**Films with (0001) faces: calculated minimum direct gap and electron affinity**

The table below lists the minimum direct gap and electron affinity of 6 films with (0001) faces. All values were calculated with rSCAN in GPAW. The geometries entering these calculations come from a prior relaxation with PBE.

| crystal | crystal structure | film | minimum direct gap (eV) | electron affinity (eV) |
|---|---|---|---|---|
| Ge(0001) | P6_3/mmc | 13.4 Å, H-capped | 0.23 | 4.3 |
| Rh4Ir2S9(0001) | – | 8 Å, Ir at the surface | 0.50 | 5.2 |
| Rh2S3(0001) | – | 8 Å, Rh at the surface | 0.58 | 5.0 |
| In2Rh4S9(0001) | – | 8 Å, In at the surface | 1.32 | 4.4 |
| Al2Rh4S9(0001) | – | 8 Å, Al at the surface | 1.43 | 5.4 |
| Ga2O3(0001) | R-3c | 6.8 Å | 3.57 | 4.1 |

No clear trend links the electron affinity to the minimum direct gap in this table. Of all entries, Al2Rh4S9(0001) shows the largest electron affinity, at 5.4 eV, while Ga2O3(0001) shows the smallest electron affinity, at 4.1 eV.